The following entries cover 17 crystals that contain nitrogen. Their minimum direct gap and volume per atom are calculated values, obtained with PBE+D3 in SIESTA 5.4.2.

```
crystal      structure  minimum direct gap (eV)  volume per atom (Å³)
Ba2H3Se6N        P-62m                     0.68                  24.1
ZnGeN2          Pna2_1                     1.78                  11.7
AlN        zinc blende                     4.29                  10.6
Mg3CdI2N2         Cmm2                     1.02                  22.7
LiH2N             Fddd                     3.39                   7.6
Li4HN           I4_1/a                     2.25                   9.4
GaInN2            P3m1                     0.25                  13.9
GaInN2          Pmc2_1                     0.43                  13.8
LiH2N              I-4                     3.55                   7.7
CuH4C5SN3         P2_1                     1.26                  11.5
Ca3SbN           Pm-3m                     0.37                  22.4
Ga3AlN4           P3m1                     2.26                  11.4
Ba2H3NO6         P-62m                     2.51                  13.3
AlGa4N5            I-4                     2.19                  11.5
InAlN2             R3m                     0.86                  13.2
AlGa5N6             Cm                     2.15                  11.5
LiH2N             Pccn                     3.14                   7.2
```

At one end of the range stands AlN, with a minimum direct gap of 4.29 eV. At the other stands GaInN2 (P3m1), with 0.25 eV. The volume per atom and the minimum direct gap broadly move in opposite directions: where the former is larger, the latter is usually smaller. The tendency does not hold for Ba2H3NO6 and CuH4C5SN3. With a volume per atom of 13.3 Å³, Ba2H3NO6 exceeds CuH4C5SN3 (11.5 Å³), while its minimum direct gap of 2.51 eV is larger than the 1.26 eV of CuH4C5SN3. Another exception concerns Ba2H3Se6N and GaInN2 (P3m1). Of the two, Ba2H3Se6N has the larger volume per atom, 24.1 Å³ as opposed to 13.9 Å³, whereas its minimum direct gap is larger: 0.68 eV for Ba2H3Se6N and 0.25 eV for GaInN2 (P3m1).